A table of substitution energy and maximum gap near the Fermi level for silver-doped crystals

SIESTA 5.4.2 calculations at the PBEsol level supplied the substitution energy and maximum gap near the Fermi level of the 6 silver-doped crystals collected here.

```
crystal    crystal structure                      defect  substitution energy (eV)  max. gap near the Fermi level (eV)
CuInS2                 I-42d  Ag-doped, cell of 32 atoms                       0.4                                 0.3
ZnHg2Te3                  C2  Ag-doped, cell of 24 atoms                       0.6                                 0.4
Cd3HgS4                 Amm2  Ag-doped, cell of 32 atoms                       1.4                                 0.7
MgZnSi2O6                 R3  Ag-doped, cell of 40 atoms                       4.3                                 3.4
Sr3CaSe4               Pm-3m  Ag-doped, cell of 32 atoms                       5.6                                 2.1
Si3GeO8                   C2  Ag-doped, cell of 24 atoms                      11.1                                 2.1
```

As a rule, though not without exceptions, the maximum gap near the Fermi level is larger where the substitution energy is higher. One pair that goes against it is Ag-doped Si3GeO8 and Ag-doped MgZnSi2O6. Although Ag-doped Si3GeO8 has the higher substitution energy, 11.1 eV compared with 4.3 eV, its maximum gap near the Fermi level of 2.1 eV is smaller than the 3.4 eV of Ag-doped MgZnSi2O6. No other crystal in the table reaches the maximum gap near the Fermi level of Ag-doped MgZnSi2O6, 3.4 eV, and none falls below that of Ag-doped CuInS2, 0.3 eV.

Each defect is neutral, and any atom added or removed is taken from or given to the pure element.